We consider 10 films that contain aluminium. For each of them, surface energy and mean nearest-neighbour distance were calculated with SevenNet-l3i5, using SevenNet.

| crystal | crystal structure | film | surface energy (J/m²) | mean nearest-neighbour distance (Å) |
|---|---|---|---|---|
| InAlSb2(11-20) | P3m1 | 6.7 Å | 0.3 | 2.707 |
| AlAs(10-10) | wurtzite | 14.0 Å | 0.6 | 2.446 |
| AlGaInP3(11-20) | P3m1 | 9.9 Å | 0.6 | 2.387 |
| ZnAl(11-20) | R-3m | 5.7 Å | 0.7 | 2.571 |
| ScAl2InO6(001) | P2_1/c | 5.1 Å | 0.9 | 1.870 |
| NbAlO4(010) | P2_12_12 | 7.4 Å | 1.1 | 1.878 |
| ScAl3O6(10-10) | P-3m1 | 10.9 Å | 1.1 | 1.872 |
| Al3Ni(11-20) | R-3m | 8.6 Å | 1.2 | 2.484 |
| Al4CoRu(11-20) | R-3m | 4.0 Å | 1.3 | 2.345 |
| TaAl2Ni(100) | I-4m2 | 7.5 Å | 1.8 | 2.579 |

Look at the column for the surface energy. Its largest entry, 1.8 J/m², is that of TaAl2Ni(100). Its smallest entry, 0.3 J/m², is that of InAlSb2(11-20). Now we compare the mean nearest-neighbour distance with the surface energy. In this table, no clear relation between them can be seen. Of the crystals in the table, 3 contain indium. Their average surface energy is 0.6 J/m². For the remaining crystals the average is 1.1 J/m². For ZnAl(11-20) and TaAl2Ni(100), the mean nearest-neighbour distance is almost the same, at 2.571 Å and 2.579 Å. The surface energy is clearly different. It is 0.7 J/m² for ZnAl(11-20) and 1.8 J/m² for TaAl2Ni(100).